For 9 crystals of four elements, the table gives volume per atom, density and magnetocrystalline anisotropy energy as calculated with LDA in the unnamed plane-wave code.

| crystal | volume per atom (Å³) | density (g/cm³) | magnetic anisotropy, positive for an easy axis (meV/atom) |
|---|---|---|---|
| MnGaNiRh (Pmmm) | 12.3 | 9.691 | -0.113 |
| ZnFe2Co4Si (P4/mmm) | 10.5 | 8.731 | -0.002 |
| MnZnNiRh (Pmmm) | 12.0 | 9.722 | -0.016 |
| ZnFe2Co4Si (P4/nmm) | 10.5 | 8.729 | 0.005 |
| MnInNiRh (Pmmm) | 13.7 | 10.023 | -0.078 |
| FeCu3Se2S2 (Cmm2) | 18.2 | 5.349 | 0.103 |
| MnAlNiAu (Pmmm) | 12.9 | 10.872 | -0.077 |
| FeCu3Se2S2 (P-42m) | 18.2 | 5.353 | -0.014 |
| CaCoNiSn2 (I-4m2) | 18.9 | 6.927 | 0.011 |

With 0.103 meV/atom, FeCu3Se2S2 (Cmm2) has the highest magnetocrystalline anisotropy energy in the table, while MnGaNiRh has the lowest, -0.113 meV/atom. A tendency is clear: where the density is higher, the magnetocrystalline anisotropy energy is mostly lower. Against the trend, the magnetocrystalline anisotropy energy of ZnFe2Co4Si (P4/nmm) (0.005 meV/atom) is higher than that of FeCu3Se2S2 (P-42m) (-0.014 meV/atom), even though the density of ZnFe2Co4Si (P4/nmm) is higher, 8.729 g/cm³ against 5.353 g/cm³.